## Formation energy, mean nearest-neighbour distance and density across a set of crystals of space group P-62m

Here we look at 9 crystals of space group P-62m. For each one, the formation energy, mean nearest-neighbour distance and density were computed with r2SCAN, using VASP 6.6.1, and the results are collected in the table.

```
crystal	formation energy (eV/atom)	mean nearest-neighbour distance (Å)	density (g/cm³)
LuInPt	-1.09	2.8419	12.879
Ta6As5P	-0.69	2.5835	12.041
Lu8Te	-0.33	3.2167	9.857
TaNb5N6	-1.34	2.2028	9.474
La2Zn6Ge3	-0.52	2.6437	6.988
Ti5Ta	0.06	2.8944	6.636
CaCuP	-0.84	2.6611	4.269
K2LiF6	-1.73	2.1978	2.670
Na5Mg	0.07	3.5357	1.153
```

As a rough rule, crystals with a larger mean nearest-neighbour distance also tend to have a higher formation energy. LuInPt and Ta6As5P run against this tendency. LuInPt has the larger mean nearest-neighbour distance of the two (2.8419 Å and 2.5835 Å), while its formation energy is lower (−1.09 eV/atom and −0.69 eV/atom).